### Computed net spin moment per atom and lattice parameter a of crystals of space group I4_1/a

This table holds calculated net spin moment per atom and lattice parameter a for 8 crystals of space group I4_1/a. The calculations used PBE+U and were run in VASP 6.6.1. The mean atomic mass column is derived from the formulas, not from the calculations.

| crystal | mean atomic mass (u) | net moment per atom (μB) | a (Å) |
|---|---|---|---|
| La2V2O7 | 45 | 0.2 | 7.40 |
| LuMn2O4 | 50 | 0.0 | 5.66 |
| CdCoF4 | 41 | 0.0 | 5.31 |
| EuZnBr4 | 89 | 1.2 | 6.93 |
| BiVO4 | 54 | 0.0 | 5.19 |
| ZnNi2O4 | 35 | 0.3 | 5.94 |
| MgV2O4 | 27 | 0.6 | 6.10 |
| ScFe2O4 | 32 | 0.0 | 5.54 |

Where the lattice parameter a is larger, the net spin moment per atom is mostly larger too. The tendency does not hold for La2V2O7 and MgV2O4. With 7.40 Å against 6.10 Å, La2V2O7 has the larger lattice parameter a, but its net spin moment per atom, 0.2 μB, is smaller than that of MgV2O4, 0.6 μB.